Calculated surface energy and work function of films that contain zirconium

The table below lists the surface energy and work function of 12 films that contain zirconium, which I calculated with PBE in VASP 6.6.1.

| crystal | crystal structure | film | surface energy (J/m²) | work function (eV) |
|---|---|---|---|---|
| ZrHf2C3(001) | Immm | 19.8 Å | 3.568 | 3.56 |
| Zr2Hf3N5(100) | C2/m | 14.0 Å | 2.433 | 3.91 |
| ZrPtSi(001) | Pnma | 15.2 Å | 2.305 | 3.84 |
| ZrNbN2(11-20) | P-6m2 | 4.6 Å | 2.285 | 3.66 |
| ZrTiN(100) | Pmn2_1 | 4.8 Å | 2.198 | 3.37 |
| ZrPtSi2(010) | Pmn2_1 | 11.6 Å | 1.712 | 3.62 |
| ZrCuSiAs(100) | P4/nmm | 7.3 Å | 1.554 | 4.52 |
| ZrHfZn2(110) | P4mm | 6.5 Å | 1.510 | 3.78 |
| ZrTi5N6(100) | C2/m | 19.5 Å | 1.509 | 2.99 |
| ZrHf4N5(010) | Immm | 4.5 Å | 1.469 | 2.82 |
| ZrGa2(010) | Cmmm | 6.5 Å | 1.160 | 3.93 |
| ZrTe(001) | Pnma | 3.5 Å | 1.042 | 4.01 |

The surface energy ranges from 1.042 J/m² for ZrTe(001) to 3.568 J/m² for ZrHf2C3(001). Within this set, the surface energy and the work function vary without any evident connection.